### Calculated formation energies for crystals of space group Cm that contain nitrogen

The table lists the formation energies of 9 crystals of space group Cm that contain nitrogen, calculated with PBE in Quantum ESPRESSO 7.5. Unlike the other columns, the mean atomic mass follows directly from the formula.

\begin{tabular}{lrr}
\hline
crystal & formation energy (eV/atom) & mean atomic mass (u) \\
\hline
Al3GaIn2N6 & -0.6721 & 38.7 \\
AlGa4N5 & -0.6351 & 37.6 \\
Al5AsP3N & -0.6153 & 31.7 \\
InAlN2 & -0.5702 & 42.5 \\
AlGa3InN5 & -0.5000 & 42.1 \\
TaMo5N6 & -0.4715 & 62.1 \\
Ga5AsP3N & -0.3088 & 53.0 \\
AlGa5In2As6N2 & -0.2418 & 67.7 \\
In5AsP3N & -0.0960 & 75.6 \\
\hline
\end{tabular}

The table shows a tendency for the formation energy to increase with the mean atomic mass. Al3GaIn2N6 breaks the pattern relative to Al5AsP3N. Its mean atomic mass is higher (38.7 u against 31.7 u), and still its formation energy is lower (-0.6721 eV/atom against -0.6153 eV/atom). In5AsP3N has the highest formation energy in the table, -0.0960 eV/atom, and Al3GaIn2N6 the lowest, -0.6721 eV/atom. Of the crystals, 4 contain arsenic. Their mean formation energy is -0.3155 eV/atom, compared with -0.5698 eV/atom for the rest. The calculations do not establish that all of these crystals can be made. Some of them are purely theoretical.